# Computed ionisation energy, electron affinity and band gap for films that contain zinc

Calculations with PBE0@PBE in GPAW 26.7.0 provided the ionisation energy, electron affinity and band gap of 9 films that contain zinc, which are listed in the table below. All calculations start from structures relaxed beforehand with PBEsol.

| crystal | crystal structure | film | ionisation energy (eV) | electron affinity (eV) | band gap (eV) |
|---|---|---|---|---|---|
| ZnTe(110) | zinc blende | 13.0 Å | 6.03 | 2.743 | 3.29 |
| ZnO(001) | rock salt | 12.8 Å | 6.94 | 3.633 | 3.31 |
| MgZn2CdTe4(010) | Cm | 8.8 Å | 6.23 | 2.895 | 3.34 |
| Zn3CdO4(010) | Cm | 6.6 Å | 7.78 | 4.344 | 3.44 |
| MgZnSe2(11-20) | R3m | 8.2 Å | 7.04 | 3.062 | 3.98 |
| ZnSe(11-20) | wurtzite | 6.0 Å | 6.99 | 2.924 | 4.06 |
| ZnS(110) | zinc blende | 5.7 Å | 7.21 | 3.052 | 4.15 |
| Zn4SeS3(010) | Cm | 9.6 Å | 7.17 | 2.843 | 4.33 |
| MgZnO2(11-20) | P3m1 | 6.5 Å | 7.66 | 2.894 | 4.76 |

- In general, a higher ionisation energy goes with a larger band gap, although the trend is not strict.
- The comparison of Zn3CdO4(010) with Zn4SeS3(010) departs from the trend: the ionisation energy is 7.78 eV for Zn3CdO4(010) and 7.17 eV for Zn4SeS3(010), but the band gap is 3.44 eV and 4.33 eV, so Zn3CdO4(010) has the smaller value.
- ZnO(001) and ZnSe(11-20) differ little in ionisation energy (6.94 eV and 6.99 eV) but markedly in band gap (3.31 eV and 4.06 eV).
- The largest band gap in the table belongs to MgZnO2(11-20) (4.76 eV), the smallest to ZnTe(110) (3.29 eV).